# Computed lattice parameter a and density of crystals of space group P2_13

The table lists the lattice parameter a and density of 10 crystals of space group P2_13, calculated with LDA in Quantum ESPRESSO.

\begin{tabular}{lrr}
\hline
crystal & a (Å) & density (g/cm³) \\
\hline
CoSi & 4.3503 & 7.0 \\
MnGe & 4.5918 & 8.8 \\
TcSi & 4.7043 & 8.0 \\
IrAsSe & 5.9110 & 11.1 \\
GaPt & 4.8644 & 15.3 \\
PdAsSe & 6.0383 & 7.9 \\
RuSi & 4.6637 & 8.5 \\
OsSi & 4.7202 & 13.8 \\
RuGe & 4.7981 & 10.4 \\
SnSO & 5.6805 & 6.0 \\
\hline
\end{tabular}

The lattice parameter a gives no useful indication of the density here. Averaged over the 4 crystals that contain silicon, the lattice parameter a is 4.6096 Å. The other crystals average 5.3140 Å. PdAsSe tops the table in lattice parameter a with 6.0383 Å. CoSi sits at the bottom with 4.3503 Å. With a lattice parameter a of 4.8644 Å for GaPt and 4.7981 Å for RuGe, the two match closely, yet their densities differ clearly: 15.3 g/cm³ against 10.4 g/cm³.